We calculate the density of states near the Fermi level and minimum optical phonon frequency of 10 crystals that contain indium with PBE, using VASP 6.6.1, and collect the values in the table below.

| crystal | structure | DOS within 0.2 eV of the Fermi level (states/eV per atom) | min. optical phonon at Γ (cm⁻¹) |
|---|---|---|---|
| InNi2Sb | Pmma | 0.467 | 59.8 |
| NaYInAg | P4mm | 0.653 | 74.9 |
| GaIn2Te3 | Immm | 0.443 | 32.8 |
| In3NiAg | P3m1 | 0.287 | 67.0 |
| In4Ni | Ccce | 0.500 | 12.4 |
| In3Ni2Au | Cmmm | 0.522 | 59.0 |
| InFe3 | Cu3Au type | 0.520 | 131.1 |
| BeInP | P4/nmm | 0.207 | 32.7 |
| Ga2In3 | I4/mmm | 0.478 | 31.1 |
| InCuAuSn | P3m1 | 0.366 | 81.6 |

InFe3 has the highest minimum optical phonon frequency in the table, at 131.1 cm⁻¹, and In4Ni the lowest, at 12.4 cm⁻¹. Sorting by minimum optical phonon frequency leaves the density of states near the Fermi level without a recognizable pattern.